### A table of ionisation energy and minimum direct gap for films with (001) faces

Here we look at 14 films with (001) faces. For each one, the table gives the ionisation energy and minimum direct gap, calculated with PBE0@PBE using GPAW. These calculations did not relax the structures themselves. The structures had already been relaxed with PBE.

```
crystal       crystal structure             film  ionisation energy (eV)  minimum direct gap (eV)
MgF2(001)                rutile           10.8 Å                  10.142                     8.95
AlPO4(001)                 P2_1            4.5 Å                  10.007                     8.15
TaAlO4(001)                C2/m            6.2 Å                   8.505                     6.99
SiO2(001)              P4_12_12            5.3 Å                   9.780                     6.02
K3BrCl2(001)               Immm            6.9 Å                   6.872                     5.87
ZnP2O6(001)                C2/c            4.7 Å                  10.028                     5.41
KIO4(001)                I4_1/a           13.0 Å                   9.534                     5.30
TlCl(001)             rock salt            6.5 Å                   6.721                     5.05
AgCl(001)             rock salt            8.4 Å                   7.134                     4.84
TaNO(001)                P2_1/c            5.2 Å                   7.490                     3.80
PbS(001)              rock salt            6.0 Å                   5.311                     2.96
CdSe2(001)                 Pa-3            6.7 Å                   5.947                     2.59
PbSe(001)             rock salt           12.4 Å                   5.150                     2.03
Si(001)                    Cmcm  6.4 Å, H-capped                   5.227                     2.02
```

- As a rule, crystals with a larger minimum direct gap also have a higher ionisation energy, though the rule does not hold in every case.
- One exception is given by TaAlO4(001) and ZnP2O6(001), with values of minimum direct gap of 6.99 eV and 5.41 eV and values of ionisation energy of 8.505 eV and 10.028 eV. Here the crystal with the larger minimum direct gap, TaAlO4(001), has the lower ionisation energy.
- A second exception appears when we compare K3BrCl2(001) with KIO4(001). The minimum direct gap of K3BrCl2(001) is 5.87 eV, against 5.30 eV for KIO4(001), yet its ionisation energy of 6.872 eV is lower than the 9.534 eV of KIO4(001).
- Of all the crystals in the table, MgF2(001) has the largest minimum direct gap, at 8.95 eV, and Si(001) has the smallest minimum direct gap, at 2.02 eV.